UPET calculations with PET-OMAD-S give the formation energy and density of the 12 crystals of space group C2 listed here.

```
crystal         formation energy (eV/atom)  density (g/cm³)
SiGeSn2Se4S4                        −0.355             4.06
TaNbP2                              −1.066             8.99
CdHgAs2P2                            0.010             6.22
Ti2WSi5Ge                           −0.538             6.56
In2Cu2Se3S                          −0.428             5.60
ZrSi5Ge6                             0.153             4.11
Ti2TaNbMo2Si12                      −0.618             6.02
Al2Cu2Se3S                          −0.654             4.58
RhRu                                 0.024            12.66
Zn2Sn2Sb3P                          −0.046             5.58
Bi4Te3Se3                           −0.193             7.92
ScGaN2                              −1.092             5.72
```

Here the formation energy does not follow the density in any evident way. Despite similar densities, 4.06 g/cm³ and 4.11 g/cm³, the formation energy of SiGeSn2Se4S4 (−0.355 eV/atom) differs clearly from that of ZrSi5Ge6 (0.153 eV/atom).